Using the unnamed code with PBEsol, the density and volume per atom were calculated for 6 crystals of space group P4/mmm, and the table below presents them side by side. The column for mean atomic mass stands apart from the rest, because it is determined by the formula rather than obtained from the calculations.

| crystal | density (g/cm³) | mean atomic mass (u) | volume per atom (Å³) |
|---|---|---|---|
| ZnNi | 8.98 | 62.0 | 11.5 |
| Zr3Cd2 | 5.36 | 99.7 | 30.9 |
| FeSi2 | 5.08 | 37.3 | 12.2 |
| NiGe | 8.68 | 65.7 | 12.6 |
| CdPbS2 | 7.00 | 95.9 | 22.7 |
| H | 0.23 | 1.0 | 7.2 |

The volume per atom ranges from 7.2 Å³ for H up to 30.9 Å³ for Zr3Cd2, so these two crystals mark the smallest and the largest volume per atom in the table. Crystals with a higher mean atomic mass tend to have a larger volume per atom as well, although this is a tendency rather than a strict rule. Compare ZnNi with FeSi2: ZnNi has the higher mean atomic mass, 62.0 u against 37.3 u, while its volume per atom of 11.5 Å³ is smaller than the 12.2 Å³ of FeSi2.